**Computed values for crystals of space group P-3m1 that contain selenium: volume per atom, density and formation energy**

For 11 crystals of space group P-3m1 that contain selenium, we collect here the volume per atom, density and formation energy as calculated with rev-vdW-DF2 using VASP 6.6.1. The mean atomic mass is not a calculated result but follows directly from the chemical formula.

```
crystal     mean atomic mass (u)  volume per atom (Å³)  density (g/cm³)  formation energy (eV/atom)
WTeSe                     130.14                 22.97              9.4                      −0.271
Hf3TiSe8                  101.26                 23.99              7.0                      −1.288
W2TeSe3                   122.03                 21.76              9.3                      −0.403
Ge3Se4S2                   66.43                 21.92              5.0                      −0.184
Mo5Se6S4                   72.12                 19.28              6.2                      −0.580
GeSn3Se4S4                 72.74                 23.71              5.1                      −0.335
GaInSe2                    85.62                 27.45              5.2                      −0.498
TaWSe4                    113.45                 21.34              8.8                      −0.667
GeTeSe                     93.07                 24.89              6.2                      −0.024
HfPtSe4                   114.91                 23.20              8.2                      −0.855
PtSn4Se10                  97.31                 24.92              6.5                      −0.346
```

The mean atomic mass and the density tend to rise together, with a higher mean atomic mass generally accompanied by a higher density. Not every crystal follows this pattern. Compare GaInSe2 and Mo5Se6S4, whose mean atomic mass values are 85.62 u and 72.12 u, respectively. Although the mean atomic mass of GaInSe2 is higher, its density (5.2 g/cm³) is lower than that of Mo5Se6S4 (6.2 g/cm³).

Although the atoms of GaInSe2 are heavier than those of Mo5Se6S4, GaInSe2 is less dense. Its volume per atom of 27.45 Å³, compared with 19.28 Å³ for Mo5Se6S4, explains this fully, because density is mean atomic mass over volume per atom. Splitting the table helps here: the 3 crystals that contain tungsten average 9.2 g/cm³ in density, the remaining ones 6.2 g/cm³.